**Results for crystals of space group Fm-3m: density of states near the Fermi level, density and volume per atom**

Calculations with LDA, carried out in VASP, provided the density of states near the Fermi level, density and volume per atom of the 10 crystals of space group Fm-3m given in the table.

| crystal | DOS within 0.2 eV of the Fermi level (states/eV per atom) | density (g/cm³) | volume per atom (Å³) |
|---|---|---|---|
| Ba2HfTaO6 | 0.186 | 8.93 | 13.579 |
| Ca2TiBiO6 | 0.188 | 5.44 | 13.222 |
| TiPb2BiO6 | 0.199 | 9.34 | 13.642 |
| BaLaFe2O6 | 0.352 | 7.23 | 11.120 |
| Sr2LaTiO6 | 0.697 | 5.25 | 14.478 |
| Fe3Sn | 0.860 | 9.57 | 12.411 |
| Ta3W | 0.986 | 18.04 | 16.722 |
| Nb3W | 1.018 | 11.57 | 16.599 |
| LiPt7 | 1.133 | 19.84 | 14.360 |
| V3W | 1.320 | 10.52 | 13.287 |

The density of states near the Fermi level is highest for V3W (1.320 states/eV per atom) and lowest for Ba2HfTaO6 (0.186 states/eV per atom). The densities and densities of states near the Fermi level in the table are broadly correlated: crystals with a higher density mostly show a higher density of states near the Fermi level. Counter to this tendency, the density of states near the Fermi level of Ba2HfTaO6 (0.186 states/eV per atom) is lower than that of Sr2LaTiO6 (0.697 states/eV per atom), even though the density of Ba2HfTaO6 is higher (8.93 g/cm³ vs 5.25 g/cm³). A monotonic decrease of the density of states near the Fermi level is found down the group in the series V3W 1.320 states/eV per atom, Nb3W 1.018 states/eV per atom, Ta3W 0.986 states/eV per atom. The 5 crystals that contain oxygen have a mean density of states near the Fermi level of 0.324 states/eV per atom, whereas the mean for the remaining crystals is 1.063 states/eV per atom.